# Mean nearest-neighbour distance and density of crystals of space group P4mm: calculated values

In the table, calculated values of the mean nearest-neighbour distance and density are given for 10 crystals of space group P4mm. The calculations were performed with MACE 0.3.16 at the MACE-MPA-0 level. The mean atomic mass is not a result of the calculations but follows directly from the chemical formula.

\begin{tabular}{lrrr}
\hline
crystal & mean nearest-neighbour distance (Å) & density (g/cm³) & mean atomic mass (u) \\
\hline
Au3Pt3W2 & 2.81 & 19.1 & 193 \\
SrCaTiRuO6 & 2.11 & 5.1 & 37 \\
W3MoO12 & 1.87 & 6.0 & 52 \\
Al5NiPt2Ru2 & 2.58 & 9.5 & 79 \\
Al3NiRhRu & 2.55 & 7.3 & 57 \\
Hf2Co3Pt3B2 & 2.18 & 14.1 & 114 \\
WTeO6 & 1.92 & 6.0 & 51 \\
TiTaCoRu & 2.63 & 11.1 & 97 \\
BaSrZrHfO6 & 2.26 & 6.6 & 59 \\
AlGaAu & 2.58 & 8.7 & 98 \\
\hline
\end{tabular}

Among the crystals listed, the mean nearest-neighbour distance is largest for Au3Pt3W2, at 2.81 Å, and smallest for W3MoO12, at 1.87 Å. A larger mean nearest-neighbour distance is, in most cases, accompanied by a higher density. Not every pair fits. For AlGaAu the mean nearest-neighbour distance is 2.58 Å and the density is 8.7 g/cm³. For Hf2Co3Pt3B2 they are 2.18 Å and 14.1 g/cm³. The density of AlGaAu is lower, although its mean nearest-neighbour distance is larger.